This table lists the change in volume per atom and distance to the site's neighbours of 8 bismuth-doped crystals that contain selenium, calculated with PET-OMat-S+D3(BJ) in UPET.

```
crystal      crystal structure                                                                defect  change in volume (%)  mean distance to neighbours (Å)
Mo4Se3S5                  P3m1                                            Bi-doped, cell of 36 atoms                  2.88                           2.7691
CdHgSeS                   Pmm2                                            Bi-doped, cell of 32 atoms                  2.51                           2.8132
Zn5HgTe4Se2               P3m1                                            Bi-doped, cell of 36 atoms                  1.68                           2.7447
WMoSe4                   P-6m2  Bi-doped, +2.4% biaxial strain in the (0001) plane, cell of 24 atoms                  1.55                           2.8049
W4TeSe7                   P3m1                                            Bi-doped, cell of 36 atoms                  1.25                           2.8455
ZrSn2SeS5                 P3m1                                            Bi-doped, cell of 36 atoms                  0.86                           3.0533
ZrHf2Se6                  C2/m                                            Bi-doped, cell of 54 atoms                  0.35                           3.0192
Ga4TeSe3                  P3m1                                            Bi-doped, cell of 32 atoms                 -0.16                           2.7416
```

The largest distance to the site's neighbours in the table belongs to Bi-doped ZrSn2SeS5, at 3.0533 Å, and the smallest distance to the site's neighbours belongs to Bi-doped Ga4TeSe3, at 2.7416 Å. Knowing the distance to the site's neighbours of a crystal here doesn't tell you much about its change in volume per atom. The distance to the site's neighbours hardly tells Bi-doped Zn5HgTe4Se2 and Bi-doped Ga4TeSe3 apart (2.7447 Å against 2.7416 Å). The change in volume per atom does, with 1.68 % against -0.16 %.